### Calculated linear thermal expansion coefficient at 300 K and lattice parameter c for crystals of space group P-42m

This update covers 13 crystals of space group P-42m, with the linear thermal expansion coefficient at 300 K and lattice parameter c of each calculated with PET-OMAD-S in UPET 0.3.1.

```
crystal     linear thermal expansion at 300 K (×10⁻⁶/K)  c (Å)
Li2HgI4                                            43.6  6.207
Ag2HgI4                                            11.4  6.333
Ga4SbAs2P                                           5.3  5.713
AlGa2InAs4                                          4.9  5.788
AlGa2InP4                                           4.0  5.569
AlGaIn2As4                                          3.9  5.908
In4SbAs2P                                           3.5  6.133
Al2GaInP4                                           3.5  5.546
AlGaIn2N4                                           3.3  4.761
Al2GaInN4                                           3.3  4.555
Al4SbAs2P                                           3.2  5.744
Cu2HgI4                                             2.8  6.253
AlGaIn2Sb4                                          0.2  6.354
```

At the top end of the linear thermal expansion coefficient at 300 K column is Li2HgI4 (43.6 ×10⁻⁶/K), and at the bottom end is AlGaIn2Sb4 (0.2 ×10⁻⁶/K). Knowing the linear thermal expansion coefficient at 300 K of a crystal in this table tells us little about its lattice parameter c. In the series Al4SbAs2P 3.2 ×10⁻⁶/K, Ga4SbAs2P 5.3 ×10⁻⁶/K, In4SbAs2P 3.5 ×10⁻⁶/K, the steps down the group do not push the linear thermal expansion coefficient at 300 K consistently one way. If we take only the 3 crystals that contain iodine, their mean linear thermal expansion coefficient at 300 K is 19.3 ×10⁻⁶/K, while the rest of the table averages 3.5 ×10⁻⁶/K.